For 12 sheets that contain zirconium, the band gap and mean nearest-neighbour distance given below were obtained from LDA calculations performed with Quantum ESPRESSO.

```
crystal                       form  band gap (eV)  mean nearest-neighbour distance (Å)
ZrSnSe4               single layer          0.000                               2.6627
ZrPtSe4               single layer          0.000                               2.5455
ZrTe2                 single layer          0.000                               2.8608
ZrHfSe10              single layer          0.000                               2.5333
ZrSe2                 single layer          0.262                               2.6547
Zr2PtSnSe8            single layer          0.280                               2.5636
ZrSeS       turned 180°, S over Se          0.280                               2.5707
Zr2Se3S               single layer          0.297                               2.5878
ZrS2                      5 layers          0.656                               2.5324
ZrHfS6                single layer          0.843                               2.3236
ZrS3                  single layer          0.898                               2.3286
ZrO2                  single layer          4.514                               2.0903
```

- Crystals with a larger mean nearest-neighbour distance tend to have a smaller band gap.
- Not all crystals follow this pattern. The mean nearest-neighbour distance is larger for Zr2Se3S (2.5878 Å) than for ZrHfSe10 (2.5333 Å), whereas the band gap of Zr2Se3S (0.297 eV) is larger than that of ZrHfSe10 (0.000 eV).
- The trend is also broken by ZrSe2 relative to ZrPtSe4: despite a larger mean nearest-neighbour distance (2.6547 Å versus 2.5455 Å), ZrSe2 shows a band gap of 0.262 eV, which is larger than the 0.000 eV of ZrPtSe4.
- The mean nearest-neighbour distance is largest for ZrTe2 (2.8608 Å) and smallest for ZrO2 (2.0903 Å).